## Calculated formation energy, elastic constant C11 and Poisson's ratio of crystals that contain carbon

The table below gives the formation energy, elastic constant C11 and Poisson's ratio of 10 crystals that contain carbon. All values were obtained from PET-OMAD-S+D3(BJ) calculations carried out in UPET 0.3.1.

| crystal | structure | formation energy (eV/atom) | C11 (GPa) | Poisson's ratio |
|---|---|---|---|---|
| Si4GeC5 | R3m | −0.170 | 461.64 | 0.1849 |
| Si5SnC6 | P31m | −0.107 | 438.86 | 0.1924 |
| Si5PbC6 | P31m | 0.045 | 421.00 | 0.2001 |
| Si4SnC5 | P3m1 | 0.004 | 419.01 | 0.2013 |
| Si4SnC5 | R3m | 0.001 | 410.57 | 0.2071 |
| ZrSi5C6 | P31m | −0.195 | 370.72 | 0.2527 |
| Si5GeC4 | I-4 | −0.038 | 302.39 | 0.2621 |
| TiSi3C4 | R3m | −0.180 | 396.77 | 0.3068 |
| ZrSiC2 | R3m | 0.045 | 282.02 | 0.3520 |
| HfSiC2 | R3m | 0.000 | 294.28 | 0.3592 |

Of the crystals considered, Si4GeC5 has the highest elastic constant C11, at 461.64 GPa, whereas ZrSiC2, at 282.02 GPa, has the lowest. A higher Poisson's ratio is, on the whole, accompanied by a lower elastic constant C11. The comparison of TiSi3C4 with ZrSi5C6 runs counter to this trend. Although TiSi3C4 has the higher Poisson's ratio of the two (0.3068 against 0.2527), its elastic constant C11 is higher (396.77 GPa against 370.72 GPa). Separating the table into the 3 crystals that contain tin and the others gives mean elastic constants C11 of 422.81 GPa and 361.26 GPa respectively.